The table below lists the surface energy and mean nearest-neighbour distance of 15 films that contain carbon. I calculated all values with PET-OMat-S in UPET.

| crystal | crystal structure | film | surface energy (J/m²) | mean nearest-neighbour distance (Å) |
|---|---|---|---|---|
| ZrTiC2(11-20) | R-3m | 4.8 Å | 3.2 | 2.16 |
| Ta2NbC3(001) | Immm | 9.5 Å | 2.9 | 2.18 |
| Nb2C(11-20) | CdI2 type | 6.2 Å | 2.9 | 2.12 |
| Nb2CN(100) | Imm2 | 7.5 Å | 2.7 | 2.14 |
| Nb3CN2(100) | C2/m | 4.7 Å | 2.7 | 2.14 |
| ZrTaCN(11-20) | R3m | 9.6 Å | 2.5 | 2.16 |
| VAlC2(11-20) | P6_3mc | 8.2 Å | 1.9 | 1.89 |
| Ti2SiC(010) | Pmc2_1 | 4.7 Å | 1.9 | 2.17 |
| WSiC2(11-20) | P3m1 | 4.7 Å | 1.9 | 1.88 |
| Hf2VC3(100) | C2/m | 6.8 Å | 1.7 | 2.17 |
| Nb3MoCN2(100) | I4mm | 10.9 Å | 1.3 | 2.12 |
| Si6Ge2SnC3(010) | Cm | 10.8 Å | 1.2 | 2.03 |
| Si2Ge3C3(11-20) | P3m1 | 4.9 Å | 1.0 | 1.91 |
| Si2Ge2SnC(11-20) | P3m1 | 3.8 Å | 0.9 | 2.14 |
| Si3Ge4Sn2C(010) | Cm | 7.8 Å | 0.6 | 2.27 |

Here the surface energy and the mean nearest-neighbour distance appear to go their own ways. The largest mean nearest-neighbour distance in the table belongs to Si3Ge4Sn2C(010), at 2.27 Å, and the smallest to WSiC2(11-20), at 1.88 Å.